This table gives 9 films that contain vanadium with their maximum atomic spin moment and density of states near the Fermi level, calculated in GPAW 26.7.0 with PBE.

```
crystal,crystal structure,film,max. spin moment of an atom (μB),DOS within 0.2 eV of the Fermi level (states/eV per atom)
VP(10-10),NiAs type,8.1 Å,0.7,0.821
VAl3(100),I4/mmm,5.7 Å,0.7,0.699
TaVWSi6(001),–,"13 Å, V at the surface",0.8,0.582
Nb3V2Cr(010),–,"14 Å, Cr at the surface",0.9,1.407
VO2(001),P4_2/mnm,5.7 Å,1.1,0.497
Ta3V2N5(10-10),–,"8 Å, V at the surface",1.2,0.443
Zr2TiVSi4(100),–,"8 Å, V at the surface",1.2,0.645
Nb5V2Mn3(010),–,"11 Å, V at the surface",1.8,1.113
VFeB2(010),Amm2,9.0 Å,1.9,0.645
```

Of all entries, Nb3V2Cr(010) has the highest density of states near the Fermi level, 1.407 states/eV per atom, and Ta3V2N5(10-10) the lowest density of states near the Fermi level, 0.443 states/eV per atom. Density of states near the Fermi level and maximum atomic spin moment are not clearly related here.